### Calculated band gaps of crystals that contain antimony

The following values of band gaps were calculated for 15 crystals that contain antimony with r2SCAN, using GPAW 26.7.0. Structural relaxation preceded these calculations and was carried out with PBEsol. The column of mean atomic mass follows from composition alone.

| crystal | structure | mean atomic mass (u) | band gap (eV) |
|---|---|---|---|
| AlGaSbAs | R3m | 73 | 0.865 |
| AlGa3Sb4 | P3m1 | 90 | 0.533 |
| AlGaSbN | P3m1 | 58 | 0.000 |
| Li2TaSbS6 | R3 | 51 | 0.270 |
| AlGaSbP | Pm | 62 | 0.737 |
| Al2In2SbP3 | Amm2 | 62 | 0.996 |
| Al2GaSb3 | Cc | 81 | 1.298 |
| In3SbP2 | I-4m2 | 88 | 0.348 |
| LaSb | rock salt | 130 | 0.000 |
| CoSbS | Pmn2_1 | 71 | 0.000 |
| Ga4SbAs3 | Amm2 | 78 | 0.165 |
| CuAg2Sb | Pmn2_1 | 100 | 0.000 |
| Sn3Sb2 | Pn-3m | 120 | 0.000 |
| GaBSb2 | P3m1 | 81 | 0.000 |
| VOsSb | half-Heusler | 121 | 0.408 |

The mean atomic mass varies without clear dependence on the band gap in this table. For the 6 crystals that contain aluminium, the mean band gap is 0.738 eV. For the remaining crystals it is 0.132 eV.